# Table of formation energy, volume per atom and band gap for crystals of space group I-4m2 that contain sulfur

For each of 10 crystals of space group I-4m2 that contain sulfur the table gives formation energy, volume per atom and band gap from PBEsol calculations run in the unnamed plane-wave code.

| crystal | formation energy (eV/atom) | volume per atom (Å³) | band gap (eV) |
|---|---|---|---|
| Mg2MnS3 | -1.1194 | 21.548 | 1.868 |
| Sc2GeTe2S2 | -1.0297 | 24.278 | 0.000 |
| Zn5TeS4 | -0.7073 | 20.791 | 1.017 |
| TaTeS | -0.6994 | 23.685 | 0.000 |
| MnCd2S3 | -0.5979 | 22.910 | 0.946 |
| Cd5TeS4 | -0.5708 | 26.406 | 0.438 |
| GeBiSbS4 | -0.2344 | 23.317 | 0.000 |
| Hg5Se2S3 | -0.1996 | 26.708 | 0.000 |
| GeSb2Te2S2 | -0.0198 | 27.348 | 0.000 |
| GeAs2Te2S2 | 0.0502 | 23.857 | 0.000 |

No crystal in the table exceeds GeSb2Te2S2 in volume per atom (27.348 Å³), and none falls below Zn5TeS4 (20.791 Å³). On the whole, the volume per atom is smaller for crystals whose band gap is larger. The tendency fails for Cd5TeS4 compared with GeBiSbS4. Its band gap is larger (0.438 eV against 0.000 eV), but its volume per atom is larger (26.406 Å³ against 23.317 Å³). PBEsol tends to give band gaps below the measured values.